**Calculated formation energy and degree of spin polarisation near the Fermi level for a set of crystals that contain cadmium**

Using PBE within SIESTA, we calculated the formation energy and degree of spin polarisation near the Fermi level of 8 crystals that contain cadmium. The results are collected in the table.

| crystal | structure | formation energy (eV/atom) | degree of spin polarisation (%) |
|---|---|---|---|
| Cd2Fe3Ni3C2 | P4mm | 0.0706 | 24.1 |
| Cd2Fe6CN | P4/mmm | 0.0289 | 68.1 |
| Mn3Cd2Ni3C2 | P4mm | 0.0182 | 8.2 |
| Cd2FeAgTe4 | Cm | -0.0821 | 31.8 |
| Mn6Cd2CN | P4/mmm | -0.1110 | 33.1 |
| CdNiSe2 | R3m | -0.2220 | 37.9 |
| Zn2CdCuO4 | Pm | -1.0307 | 90.4 |
| MnZn2CdO4 | Pm | -1.3318 | 73.3 |

A higher formation energy is, for the most part, accompanied by a lower degree of spin polarisation near the Fermi level. One departure from the trend concerns Cd2Fe6CN and Cd2FeAgTe4: the formation energy of Cd2Fe6CN is higher (0.0289 eV/atom versus -0.0821 eV/atom), yet its degree of spin polarisation near the Fermi level (68.1 %) is higher than that of Cd2FeAgTe4 (31.8 %). Of all entries, Zn2CdCuO4 shows the highest degree of spin polarisation near the Fermi level, 90.4 %, whereas the degree of spin polarisation near the Fermi level of Mn3Cd2Ni3C2, 8.2 %, is the lowest.